Computed band gaps: crystals of three elements

GPAW 26.7.0 calculations with HSE06@PBE give the band gaps listed here for 8 crystals of three elements. Before these calculations, each structure was relaxed with PBE+D3(BJ). Mean atomic mass is fixed by the formula, so it is not a result of these calculations.

```
crystal  structure  mean atomic mass (u)  band gap (eV)
ZrPtSe4       P2/c                100.36          0.837
W2TeSe3       C2/m                122.03          1.150
CdSnO2      P4/nmm                 65.78          1.516
NbSbCl8         P2                 49.83          2.579
HfI2F2        Cmmm                 94.06          2.731
P2TeO8        C2/m                 28.87          2.752
InBrO         Pmmn                 70.24          3.050
Li2TeO3       C2/c                 31.58          4.566
```

A smaller band gap is mostly found in crystals whose mean atomic mass is higher. An exception: HfI2F2 has a higher mean atomic mass than CdSnO2 (94.06 u against 65.78 u), while its band gap is larger (2.731 eV against 1.516 eV). 4 crystals here contain oxygen. Their band gap averages 2.971 eV, against 1.824 eV for the others.